Calculated mean nearest-neighbour distance and ionisation energy for 8 films that contain aluminium. Method PBE, program SIESTA.

| crystal | crystal structure | film | mean nearest-neighbour distance (Å) | ionisation energy (eV) |
|---|---|---|---|---|
| AlN(110) | rock salt | 7.2 Å | 1.9737 | 4.41 |
| Al2B2PN3(010) | Cm | 5.4 Å | 1.5758 | 4.88 |
| Al2GaAs3(100) | I-4m2 | 10.0 Å | 2.4818 | 5.07 |
| AlGaSbP(11-20) | R3m | 4.1 Å | 2.4198 | 5.19 |
| LaAlCu2O4(11-20) | – | 8 Å, Al at the surface | 1.9377 | 5.41 |
| AlP(110) | zinc blende | 5.8 Å | 2.3684 | 5.42 |
| Li2AlGaO4(010) | C2/m | 7.2 Å | 1.9264 | 5.68 |
| LiAlO2(001) | P4_12_12 | 7.9 Å | 1.7824 | 6.28 |

In this set, mean nearest-neighbour distance does not follow ionisation energy in any clear way.